Minimum direct gap and ionisation energy were calculated for 6 sheets that contain selenium with vdW-DF-cx in SIESTA 5.4.2 and are collected below. Input structures: relaxed with r2SCAN+D3(BJ).

| crystal | form | minimum direct gap (eV) | ionisation energy (eV) |
|---|---|---|---|
| Hf2Se3S | single layer | 0.7 | 5.9 |
| Hf4Se3S5 | single layer | 0.9 | 6.1 |
| GaSe | 2 layers | 1.7 | 5.4 |
| In6Se5S | single layer | 1.8 | 6.1 |
| HfSn2SeS5 | single layer | 1.3 | 6.4 |
| ZrHf2Se2S4 | single layer | 1.0 | 6.0 |

The highest ionisation energy belongs to HfSn2SeS5 (6.4 eV) and the lowest to GaSe (5.4 eV). The table gives no clear link between minimum direct gap and ionisation energy.